The following table covers 11 films with (001) faces that contain sulfur. The surface energy and mean nearest-neighbour distance given there were calculated in UPET with PET-OMat-S.

| crystal | crystal structure | film | surface energy (J/m²) | mean nearest-neighbour distance (Å) |
|---|---|---|---|---|
| KMnS2(001) | C2/c | 12.2 Å | 0.524 | 2.44 |
| PbS(001) | rock salt | 11.8 Å | 0.131 | 2.74 |
| Na2S(001) | Pnma | 12.5 Å | 0.362 | 2.74 |
| CoMo2S4(001) | C2/m | 10.8 Å | 1.624 | 2.26 |
| CoSbS(001) | P2_13 | 5.8 Å | 0.716 | 2.29 |
| CuAsS(001) | Pnma | 8.1 Å | 0.914 | 2.22 |
| ReTeS(001) | F-43m | 10.0 Å | 0.560 | 2.48 |
| FeS2(001) | Pa-3 | 10.6 Å | 0.971 | 2.18 |
| CuS(001) | Cmcm | 5.5 Å | 0.664 | 2.19 |
| NiSeS(001) | P2_1/c | 11.4 Å | 0.214 | 2.29 |
| OsS2(001) | Pa-3 | 8.5 Å | 1.274 | 2.24 |

At 1.624 J/m², the surface energy of CoMo2S4(001) is the highest in the table. That of PbS(001), at 0.131 J/m², is the lowest. Crystals with a higher surface energy tend, on the whole, to have a smaller mean nearest-neighbour distance. For CoMo2S4(001) and CuS(001) the tendency is reversed. The surface energy is 1.624 J/m² for CoMo2S4(001) and 0.664 J/m² for CuS(001), while the mean nearest-neighbour distance is 2.26 Å and 2.19 Å, so that the mean nearest-neighbour distance of CoMo2S4(001) is larger despite its higher surface energy.